# Minimum direct gap and mean nearest-neighbour distance of crystals that contain gallium

For 12 crystals that contain gallium I computed the minimum direct gap and mean nearest-neighbour distance with PBE. The calculations were carried out in ABINIT, and the table summarizes the results.

```
crystal     structure  minimum direct gap (eV)  mean nearest-neighbour distance (Å)
AlGaO3            R-3                     3.88                                 1.90
GaAl3N4            Pm                     3.39                                 1.91
LiGaO2         Pna2_1                     3.24                                 1.90
AlGa3O6            R3                     3.18                                 1.93
AlGa5P6          P3m1                     1.36                                 2.38
LiGaO2           P3m1                     0.84                                 1.86
Al3GaSb2P2      P-4m2                     0.80                                 2.51
GaInAg2S4         I-4                     0.61                                 2.41
Ga2InN3          Imm2                     0.60                                 2.00
Ga3As2P         I-4m2                     0.57                                 2.44
GaInN2         Pmn2_1                     0.35                                 2.01
GaInAsP           R3m                     0.15                                 2.46
```

Crystals with a larger mean nearest-neighbour distance tend to have a smaller minimum direct gap, although the trend is not strict. I find a departure from this tendency in Al3GaSb2P2 and GaInN2. The mean nearest-neighbour distance is 2.51 Å for Al3GaSb2P2 and 2.01 Å for GaInN2, so it is larger for Al3GaSb2P2, yet the minimum direct gap of Al3GaSb2P2, 0.80 eV, is larger than the 0.35 eV of GaInN2.

The comparison of GaAl3N4 with LiGaO2 (P3m1) runs against the tendency too: the mean nearest-neighbour distance is larger for GaAl3N4 (1.91 Å) than for LiGaO2 (P3m1) (1.86 Å), but the minimum direct gap of GaAl3N4 (3.39 eV) is larger than the 0.84 eV I calculate for LiGaO2 (P3m1). In this set, the mean nearest-neighbour distance is largest for Al3GaSb2P2 and smallest for LiGaO2 (P3m1), at 2.51 Å and 1.86 Å respectively.